A table of crystals of space group P-4m2 with their maximum zone-centre phonon frequency without LO shift, mean nearest-neighbour distance and minimum optical phonon frequency

Calculations with SevenNet-l3i5 in SevenNet supply the maximum zone-centre phonon frequency without LO shift, mean nearest-neighbour distance and minimum optical phonon frequency of 9 crystals of space group P-4m2, and these values make up the table below. The mean atomic mass requires no calculation of the kind described above, since it is fixed by the formula.

```
crystal	max. phonon at Γ, no LO shift (cm⁻¹)	mean atomic mass (u)	mean nearest-neighbour distance (Å)	min. optical phonon at Γ (cm⁻¹)
ScGaN2	614.26	35.7	2.030	182.51
ScTaO4	671.62	48.3	2.023	-148.06
HfTiN2F2	595.34	48.7	2.037	-143.23
GaSbN2	558.51	54.9	2.064	125.32
Co3Ni3Cu2	282.57	60.0	2.489	137.36
LaTaO4	631.37	64.0	2.178	-194.49
Co3Ni3Ru2	293.70	69.4	2.521	126.10
ZrTi3Se8	250.18	72.2	2.535	-102.63
In3AuP2Te2	309.12	107.3	2.666	18.27
```

Of the crystals in the table, In3AuP2Te2 has the largest mean nearest-neighbour distance, at 2.666 Å, and ScTaO4 the smallest, at 2.023 Å. A higher mean atomic mass is generally accompanied by a larger mean nearest-neighbour distance in this table. Consider, as a counterexample, ScTaO4 and ScGaN2. The mean atomic mass is 48.3 u for ScTaO4 and 35.7 u for ScGaN2, whereas the mean nearest-neighbour distance is 2.023 Å and 2.030 Å, so the mean nearest-neighbour distance of ScTaO4 is smaller despite its higher mean atomic mass. A negative value in the table of phonon frequencies stands for an imaginary frequency. Such a value tells us that the structure is unstable in this form.